Below are the minimum direct gaps of 18 crystals of three elements. These were computed, not measured. We used PBE+D3(BJ) as run in CP2K. The crystal structures had been relaxed with PBEsol before these calculations. The mean atomic mass was not a result of the calculations. It followed from the formula.

```
crystal      structure  minimum direct gap (eV)  mean atomic mass (u)
Na3SbO3          I-43m                      3.1                 34.10
LiZnN     half-Heusler                      0.7                 28.78
Li2PbO2     P2_12_12_1                      1.9                 50.62
Mg5ZnO6           Cmmm                      3.9                 23.57
CuSbS2            Pnma                      0.9                 62.36
Al2AsP            P3m1                      2.2                 39.96
RbBr2Cl         P4/mmm                      1.6                 70.18
AlGaO3            R-3c                      3.1                 28.94
In5As2P3         I-4m2                      0.2                 81.69
NaLaS2        I4_1/amd                      2.3                 56.51
GaAsO4          P3_121                      3.2                 34.77
SiGeO4            P2_1                      4.2                 27.45
Al4Sb3As         P-43m                      0.9                 68.52
Zn3TeO6             R3                      1.2                 41.97
GaInN2             R3m                      0.2                 53.14
LiGaS2            P2_1                      2.4                 35.20
MgCd3S4           Cmmm                      0.2                 61.22
CsBr2Cl         P4/mmm                      1.6                 82.04
```

The 7 crystals that contain oxygen had a mean minimum direct gap of 2.9 eV. The others averaged 1.2 eV. Minimum direct gap and mean atomic mass tended to move in opposite directions. A larger minimum direct gap usually came with a lower mean atomic mass. Compare NaLaS2 with LiZnN. The minimum direct gap of NaLaS2 was 2.3 eV, that of LiZnN was 0.7 eV. The mean atomic mass came to 56.51 u and 28.78 u. So the mean atomic mass of NaLaS2 was higher, against the tendency. Likewise, CsBr2Cl did not follow the pattern when set against GaInN2. Its minimum direct gap was larger: 1.6 eV compared with 0.2 eV. Its mean atomic mass was nevertheless higher: 82.04 u compared with 53.14 u.